# Bulk modulus, minimum optical phonon frequency, density and volume per atom computed for a set of crystals of four elements

The table lists bulk modulus, minimum optical phonon frequency, density and volume per atom for 9 crystals of four elements, calculated with PET-OMat-S+D3(BJ) in UPET.

```
crystal       structure  bulk modulus (GPa)  min. optical phonon at Γ (cm⁻¹)  density (g/cm³)  volume per atom (Å³)
WMoTe2Se2         P-6m2                54.9                            25.46            8.732                21.962
LuAgTeSe            R3m                59.3                            54.41            8.202                24.771
In3Sb3Te5Se4         Cm                35.7                            38.95            6.460                28.511
Y2Sc3In2N7          R3m               180.0                            63.30            6.062                12.530
YSc2GaN4             Cm               176.0                           110.93            5.382                11.745
AlGaInSb3            Cm                47.1                            28.00            5.164                30.913
SiGeSnN4             Pm               122.0                            75.76            5.123                12.755
MgZn2Cd3S6         P3m1                62.6                            27.49            4.171                22.713
CsNaPb2Cl6       P4/mmm                20.2                            16.90            3.513                37.007
```

Of all the entries, YSc2GaN4 reaches the highest minimum optical phonon frequency and CsNaPb2Cl6 the lowest, with 110.93 cm⁻¹ and 16.90 cm⁻¹ respectively. Crystals with a higher bulk modulus tend to have a higher minimum optical phonon frequency as well, though not in every case. The tendency does not hold for WMoTe2Se2 and In3Sb3Te5Se4. Although the bulk modulus of WMoTe2Se2 is higher (54.9 GPa compared with 35.7 GPa), its minimum optical phonon frequency of 25.46 cm⁻¹ is lower than the 38.95 cm⁻¹ of In3Sb3Te5Se4. Separating the table into crystals that contain nitrogen and those that do not gives mean minimum optical phonon frequencies of 83.33 cm⁻¹ for the 3 in the first group and 31.87 cm⁻¹ for the rest.